Computed elastic constant C44, elastic constant C11 and mean nearest-neighbour distance for a set of crystals that contain germanium

Each of the 14 crystals that contain germanium in the table has its elastic constant C44, elastic constant C11 and mean nearest-neighbour distance from a calculation with SevenNet-l3i5, run in SevenNet.

```
crystal,C44 (GPa),C11 (GPa),mean nearest-neighbour distance (Å)
AlCo4Ge (P-6m2),35.31,317.39,2.3684
ZrZn2GeO6 (R3),73.69,314.92,1.9642
Co3NiSi3Ge (R3),57.47,295.32,2.3465
MoSiGe (I4mm),100.26,276.76,2.6662
Ge3N4 (P6_3/m),62.02,262.27,1.8523
VWGe (I4mm),59.38,257.97,2.6715
Ir6GePb (P-6m2),3.97,201.90,2.7277
VCu2Ge (P4/mmm),59.17,190.51,2.5619
MnCoNiGe (F-43m),32.90,169.42,2.4927
Si7Ge4PbC4 (P3m1),20.03,106.28,2.0824
LaSiGe (I-4m2),15.26,82.95,2.7039
HfGe3Sn4 (P3m1),5.14,64.17,2.6415
GePb2C (P-4m2),14.82,63.97,2.4999
Ge3Sb4 (P31c),6.43,30.60,2.7011
```

As a rule, though not without exceptions, a higher elastic constant C11 goes with a higher elastic constant C44 in this table. The tendency does not hold for AlCo4Ge and Ge3N4. The elastic constant C11 of AlCo4Ge is higher (317.39 GPa against 262.27 GPa), but its elastic constant C44 is lower (35.31 GPa against 62.02 GPa).